Each of the 7 films with (001) faces in this table has its density of states near the Fermi level and work function given, calculated with WC in GPAW. The crystal structures were relaxed beforehand with PBE, a different method from the one used here.

```
crystal	crystal structure	film	DOS within 0.2 eV of the Fermi level (states/eV per atom)	work function (eV)
ZrC(001)	rock salt	14.1 Å	0.164	4.070
NiCu3Ag(001)	–	11 Å, Ag at the surface	0.490	4.301
FeNiCu3(001)	–	11 Å, Fe at the surface	0.734	4.092
ZrTe(001)	Pnma	10.6 Å	0.879	3.841
TiSi(001)	Pnma	7.5 Å	1.058	4.097
Fe(001)	–	7 Å, Fe at the surface	1.177	3.428
AlCo(001)	P2_13	6.9 Å	1.199	4.540
```

No clear link between the density of states near the Fermi level and the work function shows up in these rows. Fe(001) (density of states near the Fermi level 1.177 states/eV per atom) and AlCo(001) (density of states near the Fermi level 1.199 states/eV per atom) are nearly level in density of states near the Fermi level. In work function they differ clearly, 3.428 eV against 4.540 eV.